## Minimum direct gap, electron affinity and ionisation energy calculated for sheets that contain oxygen

The table lists the minimum direct gap, electron affinity and ionisation energy of 11 sheets that contain oxygen, calculated with LDA in GPAW. Structural relaxation was done separately, with PBE+D3(BJ), before these calculations.

```
crystal	form	minimum direct gap (eV)	electron affinity (eV)	ionisation energy (eV)
Mg4H2O5	single layer	2.71	1.1	3.84
CdPb3O4	single layer	1.70	2.8	4.25
PbO	single layer	2.36	2.8	5.08
NbI2O	single layer	0.67	4.6	5.27
NbIBrO	single layer	0.70	4.7	5.41
As2O3	single layer	3.82	2.3	6.12
Na2SnH6O6	single layer	3.85	2.4	6.20
WMoO4	2 layers	1.50	5.8	6.70
Si3As2O9	single layer	5.30	1.5	6.76
Ti2CO2	single layer	1.00	6.1	7.10
HfO2	single layer	4.90	3.7	8.42
```

Of the crystals listed, Si3As2O9 has the largest minimum direct gap (5.30 eV) and NbI2O the smallest (0.67 eV). In general, the minimum direct gap is smaller where the electron affinity is larger. The tendency fails for HfO2 and Mg4H2O5. Although HfO2 has the larger electron affinity, 3.7 eV against 1.1 eV, its minimum direct gap of 4.90 eV is larger than the 2.71 eV of Mg4H2O5. The same holds for WMoO4 relative to NbI2O: the electron affinity is larger for WMoO4 (5.8 eV vs. 4.6 eV), whereas the minimum direct gap is larger (1.50 eV vs. 0.67 eV).